Calculations with LAK in VASP have now been completed for 14 crystals of space group Cc, and the table presents the resulting band gaps. The geometries were not relaxed in the present calculations. They had been relaxed earlier with PBEsol. The mean atomic mass is included for reference. It is obtained from the formula and does not depend on the calculations.

```json
[
  {"crystal": "Hg2SeS", "band gap (eV)": 0.00, "mean atomic mass (u)": 128.1},
  {"crystal": "BaPCl", "band gap (eV)": 1.17, "mean atomic mass (u)": 67.9},
  {"crystal": "HfSi2N4", "band gap (eV)": 2.58, "mean atomic mass (u)": 41.5},
  {"crystal": "Sc2Al2GaSb5", "band gap (eV)": 1.08, "mean atomic mass (u)": 82.2},
  {"crystal": "Ga2Se3", "band gap (eV)": 1.94, "mean atomic mass (u)": 75.3},
  {"crystal": "Si2GeN4", "band gap (eV)": 4.47, "mean atomic mass (u)": 26.4},
  {"crystal": "GaIn2As3", "band gap (eV)": 0.80, "mean atomic mass (u)": 87.4},
  {"crystal": "GaB2Sb3", "band gap (eV)": 0.75, "mean atomic mass (u)": 76.1},
  {"crystal": "LiAgCS3", "band gap (eV)": 1.33, "mean atomic mass (u)": 37.2},
  {"crystal": "GeCO4", "band gap (eV)": 5.09, "mean atomic mass (u)": 24.8},
  {"crystal": "Cd4Te3Se", "band gap (eV)": 1.28, "mean atomic mass (u)": 113.9},
  {"crystal": "SiCO4", "band gap (eV)": 7.52, "mean atomic mass (u)": 17.3},
  {"crystal": "LiAgCO3", "band gap (eV)": 2.69, "mean atomic mass (u)": 29.1},
  {"crystal": "Al2GaSb3", "band gap (eV)": 1.44, "mean atomic mass (u)": 81.5}
]
```

- Crystals with a larger band gap tend to have a lower mean atomic mass, although the relation is not strict.
- Cd4Te3Se and GaB2Sb3 form an exception: the larger band gap belongs to Cd4Te3Se (1.28 eV, compared with 0.75 eV), whereas its mean atomic mass (113.9 u) is higher than that of GaB2Sb3 (76.1 u).
- Among all entries, the band gap is largest for SiCO4, with 7.52 eV, and smallest for Hg2SeS, with 0.00 eV.

Whether every one of these crystals can be prepared is not shown by calculations of this kind, and some exist only on paper.